# Formation energy and lattice parameter b for a set of crystals of space group P-1 that contain sulfur

This table summarizes calculated values of formation energy and lattice parameter b for 13 crystals of space group P-1 that contain sulfur. Each value comes from PET-OMat-S+D3(BJ), as implemented in UPET 0.3.1.

| crystal | formation energy (eV/atom) | b (Å) |
|---|---|---|
| As2Se3S11 | 0.1512 | 9.5961 |
| H2C9S2I2N2 | 0.1235 | 8.1663 |
| Sb4As4Te6Se5S | -0.1272 | 8.1204 |
| H2C9S2Br2N2 | 0.0755 | 8.0773 |
| Sb2As2Te3SeS2 | -0.1372 | 8.0763 |
| Bi6Te3Se4S2 | -0.3160 | 7.2973 |
| ZrHfS4 | -1.6891 | 7.2466 |
| Bi4Sb2Te3Se4S2 | -0.2800 | 7.2389 |
| ZrHf2PtS8 | -1.3182 | 6.7050 |
| NbSeSBr2 | -0.9755 | 6.6173 |
| Sn3Se2S4 | -0.4884 | 6.4528 |
| MnReS4 | -0.6438 | 6.1985 |
| MnS2 | -0.6853 | 6.1792 |

On the whole, the formation energy is higher where the lattice parameter b is larger, although the trend is not strict. An example of an exception is provided by ZrHfS4 and Sn3Se2S4. The lattice parameter b is larger for ZrHfS4 (7.2466 Å) than for Sn3Se2S4 (6.4528 Å), but the formation energy is lower for ZrHfS4, at -1.6891 eV/atom against -0.4884 eV/atom. A second exception concerns ZrHf2PtS8 and MnReS4. Although ZrHf2PtS8 has the larger lattice parameter b (6.7050 Å against 6.1985 Å), its formation energy is lower than that of MnReS4 (-1.3182 eV/atom against -0.6438 eV/atom). The crystals Bi6Te3Se4S2 and ZrHfS4 have nearly the same lattice parameter b, 7.2973 Å and 7.2466 Å, yet their formation energies differ clearly, at -0.3160 eV/atom and -1.6891 eV/atom.